## Crystals of four elements: formation energies

This table gives formation energies for 15 crystals of four elements. They were computed in Quantum ESPRESSO at the rev-vdW-DF2 level. No calculation is needed for the mean atomic mass, which follows from the formula.

```
crystal,structure,mean atomic mass (u),formation energy (eV/atom)
In3Ge2BiTe8,Pm,122.82,-0.2009
GeSnSb4Te8,C2/m,121.37,-0.1439
WSn3Te5Se3,P3m1,117.91,-0.0019
Au3AsSeS2,Cm,115.56,0.0107
WPbSe2S2,P2/m,102.18,-0.3716
Nb2MoSnSe8,Pmm2,86.02,-0.5411
Ga2InB3Sb6,P3m1,84.77,0.3099
Ga2In2SbP3,P3m1,72.97,-0.1458
TaWMo2S8,Imm2,67.76,-1.0532
Ti3MoSe6S2,P3m1,64.79,-1.0008
HfSi4Ge4C,R3m,59.34,0.2762
Na2La2AsCl5,I4/mmm,57.60,-1.9297
V2GeSnC2,P3m1,52.87,0.2863
Si4Ge2SnC3,Imm2,41.23,0.2304
AlB3P2N2,P3m1,18.67,-0.1216
```

At 0.3099 eV/atom, the formation energy of Ga2InB3Sb6 is the highest in the table. The lowest is that of Na2La2AsCl5, at −1.9297 eV/atom. Sorting the crystals by mean atomic mass reveals no clear pattern in the formation energy. Splitting the table gives a mean formation energy of −0.8650 eV/atom for the 3 crystals that contain molybdenum and −0.1502 eV/atom for all others. Not all crystals listed here are known to be makeable, and calculations of this kind cannot show it. Some exist only on paper.